Calculated mean nearest-neighbour distance and density for crystals of three elements

The mean nearest-neighbour distance and density of 9 crystals of three elements were computed at the r2SCAN+rVV10 level with VASP. The table below collects the results.

```
crystal	mean nearest-neighbour distance (Å)	density (g/cm³)
BiFeO3 (R3m)	1.973	8.206
CdPbS2 (Cm)	2.681	6.724
ReMoS4 (P-6m2)	2.398	6.295
ZnCdO2 (R3m)	2.015	6.272
GeSnO2 (Imma)	2.094	5.990
GeSnSe2 (P2_1/m)	2.621	5.685
GaInAs2 (R3m)	2.495	5.473
MgCdTe2 (P-4m2)	2.795	4.782
MgSn2S3 (Immm)	2.703	4.466
```

The calculated density was highest for BiFeO3 (8.206 g/cm³) and lowest for MgSn2S3 (4.466 g/cm³). A higher density generally went together with a smaller mean nearest-neighbour distance.

One exception was CdPbS2: its density was higher than that of GeSnO2 (6.724 g/cm³ against 5.990 g/cm³), yet its mean nearest-neighbour distance was larger (2.681 Å against 2.094 Å). Averaged over the 3 crystals that contain oxygen, the density was 6.823 g/cm³. For the remaining crystals the mean was 5.571 g/cm³.